Table of substitution energy and distance to the site's neighbours for germanium-doped crystals

For 12 germanium-doped crystals, substitution energy and distance to the site's neighbours were calculated with MACE-MPA-0 using MACE. The results are given below.

| crystal | crystal structure | defect | substitution energy (eV) | mean distance to neighbours (Å) |
|---|---|---|---|---|
| CaO | rock salt | Ge-doped, cell of 54 atoms | 9.491 | 2.67 |
| AlBO3 | R-3c | Ge-doped, cell of 40 atoms | 4.003 | 1.77 |
| Ca3PCl3 | Pm-3m | Ge-doped, cell of 28 atoms | 2.204 | 2.91 |
| Y2PCl3 | P4/mmm | Ge-doped, cell of 24 atoms | 1.607 | 2.85 |
| CdS | wurtzite | Ge-doped, cell of 36 atoms | 1.537 | 2.65 |
| AlGaAsP | R3m | Ge-doped, cell of 28 atoms | 1.075 | 2.44 |
| Co3RuSi4 | R3 | Ge-doped, cell of 32 atoms | 0.791 | 2.63 |
| GaPt6Bi | P4/mmm | Ge-doped, cell of 32 atoms | 0.700 | 2.80 |
| InTe | rock salt | Ge-doped, cell of 32 atoms | 0.463 | 3.09 |
| Al2SbP | R3m | Ge-doped, cell of 28 atoms | 0.345 | 2.46 |
| GaFeCo2 | Heusler | Ge-doped, cell of 32 atoms | 0.177 | 2.46 |
| Li2AlPd | F-43m | Ge-doped, cell of 32 atoms | −0.193 | 2.61 |

- Substitution energy ranges from −0.193 eV for Ge-doped Li2AlPd to 9.491 eV for Ge-doped CaO.
- In this set of crystals, substitution energy shows no clear dependence on distance to the site's neighbours.
- The distance to the site's neighbours is almost equal for Ge-doped CaO (2.67 Å) and Ge-doped CdS (2.65 Å). The substitution energy, however, differs clearly: 9.491 eV against 1.537 eV.

The defects carry no charge, and the pure elements serve as the reservoirs for exchanged atoms.